## Table of calculated outward shift of the neighbours and maximum shift of a host atom: point defects in crystals that contain hafnium

This table gives calculated values, not measured ones: the outward shift of the neighbours and maximum shift of a host atom of 14 point defects in crystals that contain hafnium, obtained with PBE in VASP 6.6.1.

| crystal | crystal structure | defect | mean outward shift of neighbours (Å) | max. shift of a host atom (Å) |
|---|---|---|---|---|
| ZrHfSi2O8 | I-4m2 | Zr-on-Si antisite (site 2 of 2), cell of 36 atoms | 0.2 | 0.27 |
| Hf3WO8 | Amm2 | Hf vacancy (site 1 of 2), cell of 23 atoms | 0.2 | 0.98 |
| HfTi3O8 | P2 | Ti vacancy (site 2 of 3), cell of 23 atoms | 0.2 | 0.30 |
| ZrHfTi2O8 | Cmm2 | Ti vacancy (site 1 of 2), cell of 23 atoms | 0.2 | 1.00 |
| HfGeSn2O8 | Pm | Sn vacancy (site 2 of 2), cell of 23 atoms | 0.1 | 0.38 |
| Li2HfF6 | P-31m | Li vacancy, cell of 26 atoms | 0.1 | 0.14 |
| HfTi5C3N3 | Pm | C vacancy (site 2 of 3), cell of 23 atoms | 0.1 | 0.12 |
| HfWN2 | P-6 | Hf vacancy (3-fold site), cell of 35 atoms | 0.1 | 0.07 |
| Hf3TiN4 | Pm-3m | Ti-on-Hf antisite, cell of 32 atoms | 0.0 | 0.05 |
| Hf5N5O2 | C2/m | O vacancy, cell of 35 atoms | 0.0 | 0.10 |
| HfTa3C4 | Pm-3m | Ta-on-Hf antisite, cell of 32 atoms | 0.0 | 0.02 |
| HfZn2 | cubic Laves | Hf vacancy, cell of 23 atoms | 0.0 | 0.19 |
| Hf3TiSe8 | – | Se-on-Hf antisite, sheet, cell of 36 atoms | 0.0 | 0.06 |
| HfBe5 | P6/mmm | Be-on-Hf antisite, cell of 54 atoms | 0.0 | 0.24 |

A larger maximum shift of a host atom tends to go with a larger outward shift of the neighbours in this table. The Be-on-Hf antisite in HfBe5 departs from this tendency: its maximum shift of a host atom is larger than that of the Hf vacancy in HfWN2 (0.24 Å against 0.07 Å), yet its outward shift of the neighbours is smaller (0.0 Å against 0.1 Å). Averaged over the 6 crystals that contain oxygen, the maximum shift of a host atom is 0.51 Å, compared with 0.11 Å for the rest.